For 8 crystals of space group Fddd that contain oxygen, the maximum atomic spin moment and formation energy were calculated with PBE+U in VASP and are given in the table.

```
crystal      max. spin moment of an atom (μB)  formation energy (eV/atom)
GdIO                                      6.8                      -2.538
MnCr2As2O10                               4.7                      -1.815
K2NaMn2O4                                 4.3                      -1.761
FeHgO2                                    3.7                      -0.925
Cr2W2O9                                   2.9                      -2.080
Cr2CdP2O10                                2.5                      -2.277
Cr2CdAs2O10                               2.5                      -1.752
Na3Sr2VO6                                 0.0                      -2.423
```

No clear relation between the maximum atomic spin moment and the formation energy is seen in this table. A maximum atomic spin moment of 6.8 μB is calculated for GdIO, the largest value in the table. The smallest, 0.0 μB, belongs to Na3Sr2VO6.